Calculated values of band gap, mean nearest-neighbour distance and density, crystals of three elements

Values of band gap, mean nearest-neighbour distance and density were calculated for 9 crystals of three elements using vdW-DF-C09 in SIESTA and are tabulated here. Mean atomic masses are taken from the chemical formulas, not from the calculations.

```
crystal,structure,band gap (eV),mean nearest-neighbour distance (Å),mean atomic mass (u),density (g/cm³)
ZnCdO2,P4/mmm,0.0,2.11,52.45,7.30
MoSeS,P6_3mc,0.7,2.45,68.99,6.14
HfVN2,Pmmn,0.0,2.13,64.36,10.71
ZnIn2O4,spinel,1.2,2.08,51.29,6.59
Na2PdF4,P2_1/c,0.9,2.07,32.63,3.92
Zn3SbAs,Pm-3m,0.0,2.59,78.56,5.93
BPS4,I222,1.5,1.98,28.34,2.28
InSbSe3,C2/m,0.0,2.79,94.70,6.03
Sc2Ge2O5,P-3m1,0.9,2.19,35.02,4.53
```

As a rule, the mean atomic mass rises as the mean nearest-neighbour distance rises, although individual crystals deviate. Compare Sc2Ge2O5 and ZnCdO2: the mean nearest-neighbour distance is 2.19 Å for Sc2Ge2O5 and 2.11 Å for ZnCdO2, so Sc2Ge2O5 has the larger mean nearest-neighbour distance. Its mean atomic mass is nevertheless lower, at 35.02 u against 52.45 u. InSbSe3 shows the largest mean nearest-neighbour distance in the table (2.79 Å). The smallest mean nearest-neighbour distance belongs to BPS4 (1.98 Å).